The table lists the band gap, volume per atom and lattice parameter c of 7 crystals of space group R-3c, all calculated with optB88-vdW in CP2K 2026.2.

```
crystal  band gap (eV)  volume per atom (Å³)    c (Å)
InF3             3.895                  14.5  14.9233
Lu2S3            2.416                  23.6  18.0653
TeSe3            0.000                  25.9  14.1758
CaCO3            5.165                  12.4  16.9645
Al2O3            6.069                   8.7  13.0744
TeS3             0.000                  22.0  13.3270
MgCO3            5.130                   9.6  15.0937
```

The volume per atom and the band gap largely run against each other: a larger volume per atom usually comes with a smaller band gap. One exception is Lu2S3, which has a larger volume per atom than TeS3 (23.6 Å³ against 22.0 Å³) but a larger band gap (2.416 eV against 0.000 eV). A mean volume per atom of 10.2 Å³ belongs to the 3 crystals that contain oxygen, and one of 21.5 Å³ to all the others.